## Minimum direct gaps for a set of crystals of space group P-43m

Listed are 7 crystals of space group P-43m together with their minimum direct gaps. The numbers come from calculations with HSE06@PBE, run in GPAW. The crystal structures were relaxed beforehand with LDA, a different method from the one used for the values here. Keep in mind that the mean atomic mass is simply worked out from the formula and is not an output of the calculations.

```
crystal,minimum direct gap (eV),mean atomic mass (u)
Cd3HgTe4,1.2,131.0
Cd4Te3Se,1.4,113.9
Na2Zn3Te4,1.9,83.6
Hf3SnO8,5.9,65.2
SiSn3C4,2.5,54.0
Ga3AlN4,3.8,36.5
Si3SnC4,2.6,31.4
```

Crystals with a higher mean atomic mass tend to have a smaller minimum direct gap, though the trend has exceptions. Compare Hf3SnO8 with Si3SnC4. The mean atomic mass is 65.2 u for Hf3SnO8 and 31.4 u for Si3SnC4, so Hf3SnO8 has the higher mean atomic mass. Even so, its minimum direct gap is larger: 5.9 eV against 2.6 eV.

If you separate out the 3 crystals that contain tellurium, their mean minimum direct gap comes to 1.5 eV. The remaining crystals have a mean of 3.7 eV. At 5.9 eV, Hf3SnO8 tops the table in minimum direct gap, while Cd3HgTe4 sits at the bottom with 1.2 eV.